## Crystals that contain arsenic, calculated band gap and shear modulus

We calculated the band gap and shear modulus of 8 crystals that contain arsenic with HSE06, using the unnamed code. The results are collected in the table.

| crystal | band gap (eV) | shear modulus (GPa) |
|---|---|---|
| MoAs (NiAs type) | 0.00 | 137 |
| Y2TaAs3O (Immm) | 0.00 | 50 |
| AlB2SbAsP (Cm) | 0.99 | 78 |
| GaB2SbAs2 (P3m1) | 1.00 | 77 |
| Al2B4Sb2As3P (Cm) | 1.13 | 77 |
| ZnGa2SiAs4 (I-42m) | 1.61 | 47 |
| AgAsN2 (I-42d) | 1.95 | 57 |
| Al5InAs6 (C222) | 2.10 | 41 |

There was a general trend in the table for the shear modulus to be lower when the band gap was larger. An exception to this was found in GaB2SbAs2 compared with Y2TaAs3O: 1.00 eV against 0.00 eV for the band gap, which is larger for GaB2SbAs2, but 77 GPa against 50 GPa for the shear modulus, which is higher for GaB2SbAs2.